Films with (11-20) faces: computed ionisation energy and band gap

The table lists the ionisation energy and band gap of 17 films with (11-20) faces, which we calculate with RPBE in VASP. We take the crystal structures as relaxed with PBE and do not relax them again.

```
crystal           crystal structure             film  ionisation energy (eV)  band gap (eV)
GeSn2C(11-20)                   R3m            6.0 Å                   4.253          0.185
SiGe2C(11-20)                  P3m1            7.2 Å                   4.637          0.237
GaInSbAs(11-20)                 R3m            6.6 Å                   4.691          0.255
InBP2(11-20)                    R3m            7.4 Å                   4.896          0.634
Ge3Sn(11-20)                    R3m  8.5 Å, H-capped                   4.450          0.732
Ga2SbAs(11-20)                  R3m            8.5 Å                   4.654          0.820
BeGeAs2(11-20)                  R3m            3.9 Å                   5.267          0.986
Ga2InAs2P(11-20)               P3m1           10.3 Å                   4.916          1.021
Pb2TeSe(11-20)                 R-3m            9.0 Å                   4.710          1.108
AlInCdO4(11-20)                 R3m            8.4 Å                   5.662          1.215
GaAlSb2(11-20)                  R3m            4.4 Å                   4.905          1.219
AlInAsP(11-20)                 P3m1           10.3 Å                   5.138          1.304
SiGe5(11-20)                   P3m1  6.1 Å, H-capped                   4.614          1.351
AlGa2N3(11-20)                 P3m1            8.0 Å                   5.426          1.644
Cd2TeSe(11-20)                 P3m1            4.5 Å                   5.638          2.200
PbAs2O6(11-20)                P-31m           10.0 Å                   7.188          2.883
SrCaBr4(11-20)                 R-3m            7.8 Å                   5.579          3.551
```

The largest value of the ionisation energy belongs to PbAs2O6(11-20) (7.188 eV) and the smallest to GeSn2C(11-20) (4.253 eV). The band gap and the ionisation energy tend to move together: where the band gap is larger, the ionisation energy is usually higher too. A comparison of SiGe5(11-20) and BeGeAs2(11-20) runs against this tendency. SiGe5(11-20) has the larger band gap of the two (1.351 eV against 0.986 eV), while its ionisation energy (4.614 eV) is lower than that of BeGeAs2(11-20) (5.267 eV). The mean ionisation energy is 4.644 eV among the 5 crystals that contain germanium and 5.284 eV among the others.